### Calculated minimum optical phonon frequency and longitudinal speed of sound for crystals of space group I4/mmm

This table covers 9 crystals of space group I4/mmm. It gives their minimum optical phonon frequency and longitudinal speed of sound, calculated with PET-OMat-S. The program was UPET 0.3.1.

| crystal | min. optical phonon at Γ (cm⁻¹) | longitudinal speed of sound (km/s) |
|---|---|---|
| Nb4CrN5 | -152.3 | 7.53 |
| MnFe3Pt4 | 67.4 | 4.30 |
| LaMn4In8 | 68.5 | 5.18 |
| Ta2Cu3 | 83.6 | 4.10 |
| Fe4Pt | 107.4 | 4.76 |
| Hf2VN3 | 108.3 | 6.08 |
| Cu3Ir | 138.2 | 4.46 |
| Mn2Ni | 143.2 | 4.79 |
| Co2Cu | 163.8 | 5.50 |

Nb4CrN5 has the highest longitudinal speed of sound in the table, 7.53 km/s. Ta2Cu3 has the lowest longitudinal speed of sound, 4.10 km/s. Sorting by minimum optical phonon frequency gives no clear order in the longitudinal speed of sound.

Negative values in the table are imaginary frequencies. Where one appears, the structure is not stable as given.